The following values of c-axis Drude plasma energy and product of resistivity and mean free path were calculated for 9 crystals of space group P3m1 with PBEsol, using Quantum ESPRESSO 7.5.

```
crystal  c-axis Drude plasma energy (eV)  resistivity × mean free path (×10⁻¹⁶ Ω m²)
TaNbCN                              4.34                                       9.752
HfMoC                               2.22                                      18.557
TiMoGe                              3.66                                      16.790
HfMoSi                              3.56                                      13.661
TiWN                                5.72                                      10.019
TiMoSi                              3.84                                      14.512
HfNbCN                              4.38                                      25.177
TiMoC                               2.34                                      19.023
TaRuCN                              3.32                                       9.351
```

In these data, the c-axis Drude plasma energy gives no clear indication of the product of resistivity and mean free path. The highest c-axis Drude plasma energy in the table belongs to TiWN, at 5.72 eV. The lowest c-axis Drude plasma energy belongs to HfMoC, at 2.22 eV. Down one group of the periodic table, the series TiMoC 2.34 eV, TiMoSi 3.84 eV, TiMoGe 3.66 eV shows no consistent direction in the c-axis Drude plasma energy.